Distance to the site's neighbours and change in volume per atom across point defects in crystals that contain oxygen

This table lists the distance to the site's neighbours and change in volume per atom of 7 point defects in crystals that contain oxygen. We calculate all values with SevenNet-0 in SevenNet 0.13.0.

```
crystal    crystal structure                      defect  mean distance to neighbours (Å)  change in volume (%)
La2O3                   Ia-3  Lu-doped, cell of 40 atoms                             2.29                  −1.6
ZnSiO3                  Imm2                    16.7% Al                             1.81                   0.0
ReWO6                   Pmma   F-doped, cell of 32 atoms                             2.11                   0.5
ScInSi2O7                 C2                     4.76% N                             1.69                   0.6
IrO2                    Pa-3  Nb-doped, cell of 24 atoms                             2.04                   2.2
Mg2ZnO3                P-3m1   B-doped, cell of 24 atoms                             2.02                   5.8
Al3GaO6                   R3                    16.7% Zr                             2.17                   8.7
```

Knowing the distance to the site's neighbours of a crystal here tells little about its change in volume per atom. Lu-doped La2O3 has the largest distance to the site's neighbours in the table, at 2.29 Å, and ScInSi2O7 with 4.76% N has the smallest, at 1.69 Å.